# Table of distance to the site's neighbours and change in volume per atom: point defects in crystals that contain carbon

The table below gives the distance to the site's neighbours and change in volume per atom of 15 point defects in crystals that contain carbon. All values were calculated with SevenNet-0 in SevenNet 0.13.0.

```json
[
  {"crystal": "In2CS", "crystal structure": "P3m1", "defect": "Si-doped, +1% biaxial strain in the (0001) plane, cell of 36 atoms", "mean distance to neighbours (Å)": 1.87, "change in volume (%)": -0.93},
  {"crystal": "Si5Ge2C3", "crystal structure": "R3m", "defect": "16.7% B", "mean distance to neighbours (Å)": 2.02, "change in volume (%)": 2.70},
  {"crystal": "CrMoC2", "crystal structure": "P6_3/mmc", "defect": "25% Co", "mean distance to neighbours (Å)": 2.10, "change in volume (%)": -0.32},
  {"crystal": "Ti2CN", "crystal structure": "Pmmn", "defect": "O-doped, cell of 32 atoms", "mean distance to neighbours (Å)": 2.16, "change in volume (%)": -0.07},
  {"crystal": "TiTa2MoC2", "crystal structure": "P3m1", "defect": "Nb-doped, cell of 24 atoms", "mean distance to neighbours (Å)": 2.18, "change in volume (%)": 0.67},
  {"crystal": "SiC", "crystal structure": "R3m", "defect": "12.5% In", "mean distance to neighbours (Å)": 2.19, "change in volume (%)": 6.60},
  {"crystal": "Si4GeC3", "crystal structure": "P-43m", "defect": "P-doped, cell of 32 atoms", "mean distance to neighbours (Å)": 2.25, "change in volume (%)": -1.13},
  {"crystal": "TaNb3CN3", "crystal structure": "Pmm2", "defect": "16.7% O", "mean distance to neighbours (Å)": 2.29, "change in volume (%)": 0.30},
  {"crystal": "Hf4CN3", "crystal structure": "R-3m", "defect": "B-doped, cell of 32 atoms", "mean distance to neighbours (Å)": 2.32, "change in volume (%)": 1.14},
  {"crystal": "HfTiC2", "crystal structure": "P4/mmm", "defect": "O-doped, cell of 32 atoms", "mean distance to neighbours (Å)": 2.32, "change in volume (%)": -0.45},
  {"crystal": "HfC", "crystal structure": "I4/mmm", "defect": "12.5% Sc, +0.5% biaxial strain in the (001) plane", "mean distance to neighbours (Å)": 2.35, "change in volume (%)": 0.20},
  {"crystal": "MoSiC2", "crystal structure": "R3m", "defect": "Bi-doped, cell of 28 atoms", "mean distance to neighbours (Å)": 2.35, "change in volume (%)": 4.83},
  {"crystal": "Re2C", "crystal structure": "P6_3/mmc", "defect": "6.25% Ag", "mean distance to neighbours (Å)": 2.37, "change in volume (%)": 1.62},
  {"crystal": "Ti2NbAs2C", "crystal structure": "P3m1", "defect": "Mn-doped, cell of 24 atoms", "mean distance to neighbours (Å)": 2.43, "change in volume (%)": -0.97},
  {"crystal": "Zr2Hf2CN3", "crystal structure": "R3m", "defect": "S-doped, cell of 32 atoms", "mean distance to neighbours (Å)": 2.48, "change in volume (%)": 2.50}
]
```

The largest change in volume per atom in the table belongs to SiC with 12.5% In, at 6.60 %. The smallest belongs to P-doped Si4GeC3, at -1.13 %. The distance to the site's neighbours does not follow the change in volume per atom in any clear way here. The mean change in volume per atom is 3.25 % for the 4 crystals that contain silicon and 0.34 % for all others.